Computed maximum zone-centre phonon frequency without LO shift, elastic constant C44, elastic constant C11 and bulk modulus for crystals of space group P4/mmm

For 15 crystals of space group P4/mmm, the maximum zone-centre phonon frequency without LO shift, elastic constant C44, elastic constant C11 and bulk modulus given below were calculated at the PET-OMat-S level using UPET 0.3.1.

```
crystal	max. phonon at Γ, no LO shift (cm⁻¹)	C44 (GPa)	C11 (GPa)	bulk modulus (GPa)
K2HfMoO6	729	79	351.3	146.4
CrMoO6	675	58	206.1	115.1
TaVC2	674	158	551.2	299.5
Ba2NbFeO6	659	93	273.3	138.8
ZrTi2VN4	633	113	439.8	248.9
Ta3NbC4	600	136	532.0	308.9
Mg6Zn2CN	587	45	123.3	68.2
PrVSO2	491	24	246.6	127.1
Al2Cu	346	47	174.2	89.0
MnFeNi2	269	105	179.8	84.4
Ni9PtRu2	256	122	273.1	203.8
TiAgPt2	188	56	208.9	174.2
AlSnAsSe	178	27	110.0	62.7
BaPd2Sb2	174	23	107.4	56.3
CsNaAu2	142	7	24.6	15.8
```

The table shows a tendency for elastic constant C44 and elastic constant C11 to increase together: where the elastic constant C44 is higher, the elastic constant C11 is mostly higher. Al2Cu and PrVSO2 run against this tendency. The elastic constant C44 of Al2Cu is higher (47 GPa against 24 GPa), yet its elastic constant C11 is lower (174.2 GPa against 246.6 GPa). Separating the table into the 3 crystals that contain carbon and the rest gives mean values of elastic constant C44 of 113 GPa and 63 GPa, respectively.